Using UPET 0.3.1 with PET-OMat-S, we calculated the distance to the site's neighbours and change in volume per atom of 10 point defects in crystals that contain cobalt, and the results are collected in the table.

| crystal | crystal structure | defect | mean distance to neighbours (Å) | change in volume (%) |
|---|---|---|---|---|
| CrCoSi2 | P2_1 | 25% Sn | 2.7591 | 11.9 |
| FeCo3Pd2 | P3m1 | 25% Cu | 2.6575 | 0.4 |
| Co3RuSi4 | R3 | 12.5% Al | 2.6236 | 0.9 |
| FeCo | CsCl type | Pb-doped, cell of 32 atoms | 2.6111 | 3.2 |
| Co3Rh2Ru | P3m1 | 8.33% Ni | 2.5865 | 0.0 |
| Fe2Co3Ni3 | Pmmm | 8.33% Pt | 2.5620 | 1.7 |
| TiCo3 | Cu3Au type | Nb-doped, cell of 32 atoms | 2.5574 | 0.8 |
| NbCo3 | P6_3/mmc | 25% V | 2.5508 | -2.2 |
| Co | fcc | Pt-doped, cell of 27 atoms | 2.5497 | 1.9 |
| NaCoO2 | R-3m | 12.5% Cl | 2.4055 | 21.8 |

Between distance to the site's neighbours and change in volume per atom, the table shows no evident link. Values of distance to the site's neighbours range from 2.4055 Å for NaCoO2 with 12.5% Cl up to 2.7591 Å for CrCoSi2 with 25% Sn.